For 7 crystals that contain sulfur, the bulk modulus, Debye temperature and formation energy were calculated with SevenNet-0 using SevenNet. The results are collected in the following table.

```
crystal        structure  bulk modulus (GPa)  elastic Debye temperature (K)  formation energy (eV/atom)
Zr2Sn2Te3SeS4         Cm               24.29                         149.41                      −0.809
TaNb3S8             P2/m               44.67                         262.57                      −0.835
Sn2Te2SeS           C2/m               21.42                         129.33                      −0.248
AlAuS2          P6_3/mmc               59.70                         252.01                      −0.714
CsKZnS2O6            R3m               37.45                         289.01                      −1.557
Li4Mg2Sn2SeS7         P1               32.35                         265.95                      −1.038
MnCdS2             I-42d               53.50                         229.00                      −0.610
```

The highest Debye temperature in the table belongs to CsKZnS2O6 (289.01 K), the lowest to Sn2Te2SeS (129.33 K). In general, the Debye temperature is lower where the formation energy is higher, with some exceptions. The tendency does not hold for AlAuS2 and Zr2Sn2Te3SeS4: with −0.714 eV/atom the formation energy of AlAuS2 is higher than the −0.809 eV/atom of Zr2Sn2Te3SeS4, while the Debye temperature of AlAuS2, 252.01 K, is higher than that of Zr2Sn2Te3SeS4, 149.41 K. Averaged over the 3 crystals that contain selenium, the Debye temperature is 181.56 K. For the others, the average is 258.15 K.